Effective electron mass and band gap of crystals of four elements, computed values

For 6 crystals of four elements, the effective electron mass and band gap given here were obtained from vdW-DF-cx calculations carried out with SIESTA. Each structure entered these calculations after a prior relaxation with r2SCAN. The mean atomic mass listed in the table is not a result of the calculations but follows directly from the chemical formula.

| crystal | structure | electron mass (mₑ) | band gap (eV) | mean atomic mass (u) |
|---|---|---|---|---|
| ScInC3N6 | Cm | 1.24 | 1.38 | 25 |
| Sr2ZrSnO6 | I4/m | 0.49 | 3.97 | 48 |
| ZrHfTi2O8 | P422 | 3.11 | 2.96 | 41 |
| Al3BP2N2 | P-4m2 | 0.37 | 0.34 | 23 |
| LuScC3N6 | Cm | 0.88 | 1.94 | 31 |
| Sr2HfTiO6 | Amm2 | 1.80 | 2.53 | 50 |

There is a general tendency for the band gap to be larger in crystals whose mean atomic mass is higher. This is not without exceptions. Sr2HfTiO6, whose mean atomic mass of 50 u is higher than that of Sr2ZrSnO6 (48 u), has a band gap of 2.53 eV, which is smaller than the 3.97 eV of Sr2ZrSnO6. The band gap ranges from 0.34 eV for Al3BP2N2 up to 3.97 eV for Sr2ZrSnO6.